The table below lists work function and density of states near the Fermi level for 14 films with (100) faces that contain silicon, calculated with PBEsol in Quantum ESPRESSO. All structures had first been relaxed using PBE.

| crystal | crystal structure | film | work function (eV) | DOS within 0.2 eV of the Fermi level (states/eV per atom) |
|---|---|---|---|---|
| NiPtSi2(100) | Pmn2_1 | 10.6 Å | 5.0 | 0.36 |
| NiPdSi2(100) | P2_1 | 13.6 Å | 4.9 | 0.36 |
| Pd2SiGe(100) | Pmn2_1 | 3.5 Å | 4.8 | 0.40 |
| CoCuSi2(100) | Pmn2_1 | 10.2 Å | 4.7 | 0.46 |
| HfIrSi2(100) | Pmn2_1 | 8.1 Å | 4.6 | 0.44 |
| VReSi4(100) | C2/m | 11.6 Å | 4.5 | 0.57 |
| ZrNiSi2(100) | Pmn2_1 | 7.7 Å | 4.1 | 0.36 |
| BaY2Si3(100) | – | 8 Å, Y at the surface | 3.9 | 1.08 |
| Zr9Si4As2(100) | – | 11 Å, As at the surface | 3.8 | 1.01 |
| Zr3Si2(100) | – | 11 Å, Si at the surface | 3.6 | 1.00 |
| BaCa2Si3(100) | – | 8 Å, Ca at the surface | 3.6 | 0.65 |
| BaSr2Si3(100) | – | 8 Å, Sr at the surface | 3.4 | 0.76 |
| BaSi(100) | – | 8 Å, Ba at the surface | 3.1 | 0.86 |
| TiSi(100) | Pnma | 13.1 Å | 3.0 | 0.56 |

In most pairs of crystals, the one with the larger work function has the lower density of states near the Fermi level. BaY2Si3(100) and TiSi(100) go against this tendency. BaY2Si3(100) has the larger work function (3.9 eV against 3.0 eV), yet its density of states near the Fermi level is higher (1.08 states/eV per atom against 0.56 states/eV per atom).